## Crystals that contain nickel: calculated shear modulus, Debye temperature and volume per atom

The shear modulus, Debye temperature and volume per atom reported here for 11 crystals that contain nickel are calculated values. I obtained them with PET-OMat-S, as implemented in UPET, and list them in the table. Unlike the other columns, the mean atomic mass is not a result of the calculations but is fixed by the formula.

| crystal | shear modulus (GPa) | elastic Debye temperature (K) | volume per atom (Å³) | mean atomic mass (u) |
|---|---|---|---|---|
| Ni2Mo (Immm) | 99.13 | 463.0 | 12.270 | 71.11 |
| CoNiPt (P3m1) | 97.28 | 380.9 | 12.762 | 104.24 |
| In2Ni3Cu3 (Pmm2) | 44.53 | 310.2 | 13.579 | 74.54 |
| VNi4Mo (C2/m) | 92.61 | 473.2 | 11.867 | 63.61 |
| FeNiPdPt (Pmmm) | 84.17 | 356.9 | 13.589 | 104.01 |
| MnNi2 (I4/mmm) | 61.43 | 401.8 | 11.667 | 57.44 |
| TaAlCoNi (P4mm) | 83.98 | 402.2 | 13.005 | 81.39 |
| Al2NiPt (Pmn2_1) | 49.02 | 321.9 | 13.997 | 76.93 |
| TaAl2Ni (I4/mmm) | 27.47 | 251.1 | 14.851 | 73.40 |
| Ni3Pt3SiGe2 (Pm) | 40.44 | 252.5 | 13.798 | 103.85 |
| TiNi4Mo (F-43m) | 91.74 | 473.2 | 12.381 | 63.10 |

- In this set, the shear modulus is highest for Ni2Mo and lowest for TaAl2Ni, at 99.13 GPa and 27.47 GPa respectively.
- As a rule, though not without exception, a crystal with a higher Debye temperature also has a higher shear modulus here.
- The trend breaks down for MnNi2 relative to FeNiPdPt. Its Debye temperature is higher, at 401.8 K against 356.9 K, but its shear modulus is lower, at 61.43 GPa against 84.17 GPa.
- Of the crystals in the table, 3 contain molybdenum. Their shear modulus averages 94.49 GPa, against 61.04 GPa for all others.

Whether all of these crystals can be prepared is not addressed by calculations of this type, and several of them have so far been proposed only on paper.